# Table of net spin moments per atom for crystals that contain manganese

This table gives the net spin moments per atom for 16 crystals that contain manganese. The values come from calculations with PBE, done in VASP 6.6.1. All structures had first been relaxed with PBEsol. The mean atomic mass is not a result of the calculations. It follows from the formula.

```json
[
  {"crystal": "Mn4Co4CN", "structure": "P4/mmm", "net moment per atom (μB)": 1.432, "mean atomic mass (u)": 48.2},
  {"crystal": "MnFeCo6", "structure": "P4/mmm", "net moment per atom (μB)": 1.402, "mean atomic mass (u)": 58.0},
  {"crystal": "Ba2Mn2Bi2O", "structure": "P6_3/mmc", "net moment per atom (μB)": 1.378, "mean atomic mass (u)": 116.9},
  {"crystal": "Ba2Mn2As2O", "structure": "P6_3/mmc", "net moment per atom (μB)": 1.370, "mean atomic mass (u)": 78.6},
  {"crystal": "MnFe2Ni9", "structure": "P4/mmm", "net moment per atom (μB)": 1.186, "mean atomic mass (u)": 57.9},
  {"crystal": "MnAs", "structure": "Pnma", "net moment per atom (μB)": 0.812, "mean atomic mass (u)": 64.9},
  {"crystal": "LaMn4Zn8", "structure": "I4/mmm", "net moment per atom (μB)": 0.783, "mean atomic mass (u)": 67.8},
  {"crystal": "NbMnCo3Cu3", "structure": "P-4m2", "net moment per atom (μB)": 0.631, "mean atomic mass (u)": 64.4},
  {"crystal": "Zr3HfMn8", "structure": "P3m1", "net moment per atom (μB)": 0.369, "mean atomic mass (u)": 74.3},
  {"crystal": "MnTe2", "structure": "Pa-3", "net moment per atom (μB)": 0.357, "mean atomic mass (u)": 103.4},
  {"crystal": "MgMn4S6", "structure": "R-3", "net moment per atom (μB)": 0.036, "mean atomic mass (u)": 39.7},
  {"crystal": "MnHg", "structure": "CsCl type", "net moment per atom (μB)": 0.000, "mean atomic mass (u)": 127.8},
  {"crystal": "Mn2TeS", "structure": "Cm", "net moment per atom (μB)": 0.000, "mean atomic mass (u)": 67.4},
  {"crystal": "MnGa4", "structure": "Im-3m", "net moment per atom (μB)": 0.000, "mean atomic mass (u)": 66.8},
  {"crystal": "MnNi", "structure": "P4/mmm", "net moment per atom (μB)": 0.000, "mean atomic mass (u)": 56.8},
  {"crystal": "NaMnO2", "structure": "C2/m", "net moment per atom (μB)": 0.000, "mean atomic mass (u)": 27.5}
]
```

For MnFeCo6 and Ba2Mn2Bi2O, the net spin moment per atom is nearly the same, 1.402 μB against 1.378 μB. The mean atomic mass differs clearly, 58.0 u against 116.9 u. The mean atomic mass does not follow the net spin moment per atom in any clear way in this table. The net spin moment per atom averages 1.155 μB over the 3 crystals that contain cobalt. Over the rest it averages 0.484 μB.

Not every crystal here has been made. Calculations of this kind cannot tell whether it can be. Some are known only on paper.